The table lists the density of states near the Fermi level, degree of spin polarisation near the Fermi level and maximum atomic spin moment of 8 crystals that contain platinum, calculated with LDA (VWN) in FLEUR MaX-R8.1. The geometries used here were relaxed with PBEsol beforehand.

```
crystal             DOS within 0.2 eV of the Fermi level (states/eV per atom)  degree of spin polarisation (%)  max. spin moment of an atom (μB)
Mn3Ni2PtSb3 (P3m1)                                                       0.25                               93                             3.592
Fe2NiPt (Pmmm)                                                           0.69                               36                             2.643
MnCr2Ni2Pt3 (Cmmm)                                                       1.50                               22                             2.393
Co2Ni2Pt (R3m)                                                           1.21                               72                             1.746
Co2NiPt (Pmmm)                                                           1.15                               69                             1.730
Co2NiPt (I4/mmm)                                                         1.16                               66                             1.713
Co2Cu4Pt (R3m)                                                           0.80                               57                             1.669
Co3NiCu5Pt (P4mm)                                                        1.11                               65                             1.621
```

There is no clear link between density of states near the Fermi level and maximum atomic spin moment here.